For 17 crystals of space group Pm-3n, the density of states near the Fermi level and lattice parameter a were calculated with LDA. The calculations were done in VASP. The table shows the results. The mean atomic mass column was not calculated. It comes from the formula of each crystal.

```
crystal  DOS within 0.2 eV of the Fermi level (states/eV per atom)  mean atomic mass (u)  a (Å)
V3Ni                                                         1.455                  52.9  4.570
V3Co                                                         0.801                  52.9  4.552
V3Ge                                                         1.511                  56.4  4.664
AlMo3                                                        0.403                  78.7  4.897
Ti3Ir                                                        1.357                  84.0  4.912
V3Ir                                                         0.681                  86.3  4.698
NiMo3                                                        1.004                  86.6  4.802
V3Pt                                                         1.315                  87.0  4.720
V3Au                                                         1.722                  87.4  4.769
GaMo3                                                        0.435                  89.4  4.888
Mo3Ge                                                        0.514                  90.1  4.884
Mo3Sn                                                        0.590                 101.6  5.041
Zr3Au                                                        1.072                 117.7  5.409
PtMo3                                                        0.998                 120.7  4.937
Ta3Al                                                        1.309                 142.5  5.117
AlW3                                                         0.404                 144.6  4.919
Ta3Au                                                        1.357                 185.0  5.146
```

- The columns for lattice parameter a and mean atomic mass show a trend. The mean atomic mass mostly increases as the lattice parameter a increases.
- Comparing AlMo3 and V3Pt shows an exception. The lattice parameter a is larger for AlMo3 (4.897 Å) than for V3Pt (4.720 Å). The mean atomic mass, however, is lower for AlMo3 (78.7 u) than for V3Pt (87.0 u).
- The 6 crystals that contain vanadium have a mean lattice parameter a of 4.662 Å. The other crystals have a mean lattice parameter a of 4.996 Å.
- The table spans values of the lattice parameter a from 4.552 Å to 5.409 Å. The top value is found for Zr3Au. The bottom value is found for V3Co.